## Electron affinity, band gap and surface energy of films that contain sulfur

Let me start with what is in the table: 7 films that contain sulfur and their electron affinity, band gap and surface energy, each value from a SIESTA 5.4.2 calculation with PBE.

| crystal | crystal structure | film | electron affinity (eV) | band gap (eV) | surface energy (J/m²) |
|---|---|---|---|---|---|
| LiCuS(11-20) | P6_3/mmc | 5.8 Å | 3.35 | 2.012 | 0.63 |
| KCrS2(11-20) | R-3m | 7.2 Å | 2.93 | 0.175 | 0.58 |
| BaAg2S2(11-20) | P-3m1 | 6.6 Å | 2.49 | 1.341 | 0.51 |
| Cd2SeS(11-20) | R-3m | 4.0 Å | 4.04 | 1.206 | 0.39 |
| Na4SnS4(001) | P-42_1c | 10.5 Å | 3.61 | 2.104 | 0.38 |
| Cd5Se2S3(11-20) | R3m | 8.5 Å | 4.09 | 1.706 | 0.36 |
| Ge4SnTe4S(11-20) | R3m | 8.4 Å | 3.87 | 0.806 | 0.26 |

Most of the time, the crystal with the larger electron affinity is the one with the lower surface energy. One exception is LiCuS(11-20) against BaAg2S2(11-20): LiCuS(11-20) has the larger electron affinity (3.35 eV against 2.49 eV), yet its surface energy is higher, 0.63 J/m² against 0.51 J/m². If we look down the electron affinity column, Cd5Se2S3(11-20) has the largest electron affinity, 4.09 eV, while BaAg2S2(11-20) has the smallest electron affinity, 2.49 eV.